The table lists the distance to the site's neighbours and change in volume per atom of 16 point defects in crystals that contain silicon, all calculated with PBE in Quantum ESPRESSO.

```
crystal,crystal structure,defect,mean distance to neighbours (Å),change in volume (%)
SiC,R3m,4.76% B,1.95,1.1
Si3Ge3N8,C2,"Al-doped, cell of 28 atoms",1.89,1.6
NiSi2,fluorite,"Al-doped, cell of 24 atoms",2.40,0.1
TaInSi2O8,I-4m2,"Cd-doped, cell of 48 atoms",2.32,0.7
TiSi2,Fddd,"Hf-doped, cell of 36 atoms",2.74,1.3
Ti4Si7Ge,C2,14.3% Ga,2.73,2.2
Ni7Si4,P-6m2,25% Al,2.25,2.0
PdPtSi,half-Heusler,"Ge-doped, cell of 24 atoms",2.54,1.0
SiPbO3,cubic perovskite,"N-doped, cell of 40 atoms",1.88,0.0
V3Si,Pm-3n,25% As,2.66,0.6
Ni3PtSi4,R3,25% Al,2.66,0.4
Co2SiO4,spinel,"Ga-doped, cell of 28 atoms",1.88,2.0
Si4GeC3,P-43m,25% N,1.94,-5.8
Si2GeSn,P-4m2,"Bi-doped, +0.75% biaxial strain in the (001) plane, cell of 32 atoms",2.71,0.7
TiPtSi,half-Heusler,"Cu-doped, cell of 24 atoms",2.50,-1.1
WSi2,I4/mmm,"Ga-doped, cell of 27 atoms",2.66,0.7
```

Sorting by distance to the site's neighbours leaves the change in volume per atom without a recognisable pattern. A mean distance to the site's neighbours of 2.03 Å holds for the 3 crystals that contain oxygen, against 2.43 Å for the rest.